### Calculated density, volume per atom and formation energy of crystals that contain germanium

For 9 crystals that contain germanium, the density, volume per atom and formation energy were calculated with LDA using SIESTA. The results are given in the table below.

```
crystal	density (g/cm³)	volume per atom (Å³)	formation energy (eV/atom)
CoGe2 (fluorite)	7.91	14.3	-0.17
Ni2Ir5Si2Ge2 (P3m1)	14.21	13.6	-0.26
HfGeSn2As4 (Cm)	6.00	27.3	0.05
NiPdPt2Ge4 (Pm)	11.58	15.2	-0.41
Ge3As4 (P-43m)	5.40	22.7	0.03
HfSi2GeSe8 (P3m1)	2.68	48.5	0.10
Ti2PdPtSiGe (Pmm2)	8.34	16.5	-0.81
GePbAs2 (I-42d)	7.13	25.0	0.13
SiGe3O8 (P3m1)	2.60	19.9	-1.85
```

Crystals with a larger volume per atom generally had a lower density, although the trend was not strict. The trend was broken by HfGeSn2As4 and SiGe3O8: although the volume per atom was larger for HfGeSn2As4 (27.3 Å³) than for SiGe3O8 (19.9 Å³), the density of HfGeSn2As4 was higher, at 6.00 g/cm³ against 2.60 g/cm³. Because density is mean atomic mass over volume per atom, the heavier atoms of HfGeSn2As4 (98.5 u on average, against 31.2 u for SiGe3O8) make it denser than SiGe3O8 despite its larger volume per atom. The volume per atom was largest for HfSi2GeSe8 (48.5 Å³) and smallest for Ni2Ir5Si2Ge2 (13.6 Å³).